For 13 crystals of four elements we calculated the bulk modulus and Young's modulus with SevenNet-l3i5, using SevenNet 0.13.0. The results are collected in the table below.

```
crystal	bulk modulus (GPa)	Young's modulus (GPa)
YSc2In2N5 (Imm2)	168	228.8
AlGa2InO6 (P-3m1)	185	178.9
HfTa3NbC5 (I4mm)	297	410.6
LaLuTa2O8 (P2)	102	106.0
Li2MgGeO4 (C2/m)	110	140.2
MnFe2Ni5Pd4 (Pmm2)	192	192.9
Ti2NbVO8 (Cmm2)	196	202.3
Sr2TiPbO6 (Fm-3m)	143	166.3
Mg2ZnCdSe4 (P4/mmm)	66	78.9
SrZrNi4P4 (C2/m)	127	127.6
CuAg2PtSn2 (Immm)	77	32.3
Sc2CuSiN4 (P-6m2)	147	61.1
AlInN2O8 (C2)	39	43.9
```

In general, the bulk modulus tends to be higher where the Young's modulus is higher. The comparison of Li2MgGeO4 with Sc2CuSiN4 runs counter to this trend. Although Li2MgGeO4 has the higher Young's modulus of the two (140.2 GPa against 61.1 GPa), its bulk modulus is lower (110 GPa against 147 GPa). YSc2In2N5 and MnFe2Ni5Pd4 likewise run against the trend, since YSc2In2N5 has the higher Young's modulus (228.8 GPa against 192.9 GPa) but a lower bulk modulus (168 GPa against 192 GPa). Of the crystals considered, HfTa3NbC5 has the highest bulk modulus, at 297 GPa, whereas AlInN2O8, at 39 GPa, has the lowest.